For 14 crystals of the CsCl type, the volume per atom, Drude plasma energy and product of resistivity and mean free path were calculated with PBEsol using VASP 6.6.1. The results are collected in the following table.

```
crystal  volume per atom (Å³)  Drude plasma energy (eV)  resistivity × mean free path (×10⁻¹⁶ Ω m²)
TiGa                     15.3                      4.80                                         7.5
AlRh                     13.1                      4.91                                        17.1
InRh                     16.2                      4.97                                        12.1
MnRh                     13.3                      6.04                                         7.4
NiRu                     11.9                      7.46                                         4.7
AlCu                     12.9                      7.54                                         9.0
MgPd                     15.6                      7.57                                         8.1
InPd                     17.1                      7.78                                         8.9
TiNb                     16.7                      7.88                                         3.9
NbW                      16.5                      8.37                                         6.6
ReW                      15.2                      8.59                                         4.9
TiMo                     15.3                      8.68                                         3.6
CdAg                     18.1                      9.24                                         8.9
ZnCu                     12.4                      9.77                                         7.0
```

The volume per atom ranges from 11.9 Å³ for NiRu to 18.1 Å³ for CdAg. No clear relation between the volume per atom and the Drude plasma energy is apparent in this table. A similar volume per atom does not imply a similar Drude plasma energy: TiGa (15.3 Å³) and ReW (15.2 Å³) have values of the Drude plasma energy of 4.80 eV and 8.59 eV.